Below are 6 crystals of space group P4/mmm with their bulk modulus, shear modulus and density, all calculated with LDA using SIESTA.

| crystal | bulk modulus (GPa) | shear modulus (GPa) | density (g/cm³) |
|---|---|---|---|
| CaSnTe2 | 48.6 | 26.3 | 5.6 |
| Pb2TeSe | 53.5 | 30.2 | 8.4 |
| AlCdS2F | 107.2 | 50.4 | 4.7 |
| Ge2SeS | 71.5 | 52.6 | 5.2 |
| Ca2MgAsN | 79.1 | 65.5 | 3.5 |
| ScBN2 | 229.1 | 140.8 | 3.9 |

- The density ranges from 3.5 g/cm³ for Ca2MgAsN to 8.4 g/cm³ for Pb2TeSe.
- Crystals with a higher shear modulus mostly have a lower density.
- An exception: Pb2TeSe has a higher shear modulus than CaSnTe2 (30.2 GPa against 26.3 GPa), and still its density of 8.4 g/cm³ is higher than that of CaSnTe2, 5.6 g/cm³.